### Table of ionisation energy and minimum direct gap for single layers that contain iodine

These are calculated values, not measured ones: ionisation energy and minimum direct gap for 11 single layers that contain iodine, computed with HSE06 using VASP. Before these calculations, the structures had been relaxed with PBEsol.

```
crystal   ionisation energy (eV)  minimum direct gap (eV)
CaI2                        7.35                    5.684
PbI2                        6.83                    3.652
ZnCdI4                      6.78                    3.289
Li4I2O                      6.69                    5.648
BiSbI6                      6.65                    3.098
HgGeI4                      6.29                    2.339
CdGeI4                      6.29                    3.163
GeI2                        6.22                    3.196
ZnGeI4                      6.01                    2.758
NbI2O                       5.91                    1.975
Bi2PICl2                    5.56                    1.941
```

There is a tendency for the minimum direct gap to be larger where the ionisation energy is higher. The trend breaks for BiSbI6 and GeI2. Although BiSbI6 has the higher ionisation energy of the two (6.65 eV and 6.22 eV), its minimum direct gap is smaller, at 3.098 eV against 3.196 eV.